## Electron affinity, surface energy and band gap for films that contain oxygen

Listed below are 12 films that contain oxygen with their electron affinity, surface energy and band gap. All values were calculated with PBE, using Quantum ESPRESSO.

| crystal | crystal structure | film | electron affinity (eV) | surface energy (J/m²) | band gap (eV) |
|---|---|---|---|---|---|
| ZrO2(100) | P4_2/mnm | 4.9 Å | 3.3 | 0.97 | 4.27 |
| ScAlO3(001) | C2/m | 11.5 Å | 3.1 | 1.49 | 3.37 |
| ScGaO3(11-20) | R-3 | 10.4 Å | 3.5 | 1.24 | 3.08 |
| Li2ZrO3(010) | C2/c | 9.1 Å | 2.4 | 2.18 | 3.07 |
| SiGeN2O(100) | P2_1 | 14.5 Å | 3.9 | 1.60 | 2.90 |
| YVO4(001) | I4_1/a | 11.3 Å | 4.6 | 0.61 | 2.67 |
| TiO2(001) | Pbcn | 9.9 Å | 4.4 | 0.95 | 2.55 |
| Ba2LaNbO6(010) | C2/m | 12.3 Å | 2.5 | 0.91 | 2.51 |
| ZrTiO4(100) | C2/m | 5.1 Å | 3.6 | 1.06 | 2.30 |
| ZnO(110) | zinc blende | 8.2 Å | 4.7 | 0.87 | 1.25 |
| Ga2O3(001) | C2/m | 11.4 Å | 5.8 | 1.00 | 1.03 |
| GeO2(001) | rutile | 4.4 Å | 6.4 | 2.12 | 0.48 |

The band gap ranges from 0.48 eV for GeO2(001) to 4.27 eV for ZrO2(100). As a rule, though with exceptions, a crystal with a larger band gap here has a smaller electron affinity.

One exception: ZrO2(100) has a larger band gap than Li2ZrO3(010), 4.27 eV against 3.07 eV, but a larger electron affinity, 3.3 eV against 2.4 eV. Likewise for ScGaO3(11-20) and Ba2LaNbO6(010). The band gap of ScGaO3(11-20) is larger (3.08 eV against 2.51 eV), but its electron affinity is larger (3.5 eV against 2.5 eV). Among the crystals, the 3 that contain zirconium average 3.21 eV in band gap. The others average 2.20 eV.